### Defect formation energy and outward shift of the neighbours of point defects in crystals that contain niobium

Each row gives one of 9 point defects in crystals that contain niobium. The columns hold the defect formation energy and outward shift of the neighbours, as calculated with PBE+D3(BJ) in the unnamed plane-wave code.

\begin{tabular}{lrrrr}
\hline
crystal & crystal structure & defect & defect formation energy (eV) & mean outward shift of neighbours (Å) \\
\hline
NbSeS & P3m1 & S vacancy (site 2 of 4), cell of 35 atoms & 3.06 & 0.22 \\
Nb3SnS8 & Imm2 & S vacancy (site 3 of 4), cell of 23 atoms & 2.66 & 0.18 \\
NbWTeSe3 & P3m1 & Se vacancy (site 2 of 3), cell of 23 atoms & 2.70 & 0.17 \\
NbMoS4 & P-6m2 & Nb-on-Mo antisite, −1.2\% biaxial strain in the (0001) plane, cell of 24 atoms & -0.42 & 0.03 \\
NbMoSe2S2 & P3m1 & Nb-on-Mo antisite, cell of 24 atoms & -0.59 & 0.03 \\
NbWS4 & P-6m2 & Nb vacancy, cell of 23 atoms & 5.72 & 0.03 \\
Nb2SeS3 & P3m1 & S-on-Se antisite (site 1 of 2), cell of 36 atoms & -0.50 & -0.04 \\
Nb2TeS3 & Pmn2\_1 & Nb vacancy (5-fold site), cell of 23 atoms & 4.15 & -0.10 \\
NbMoSe4 & Cm & Nb vacancy, cell of 35 atoms & 5.27 & -0.12 \\
\hline
\end{tabular}

These data show no clear trend of defect formation energy with outward shift of the neighbours.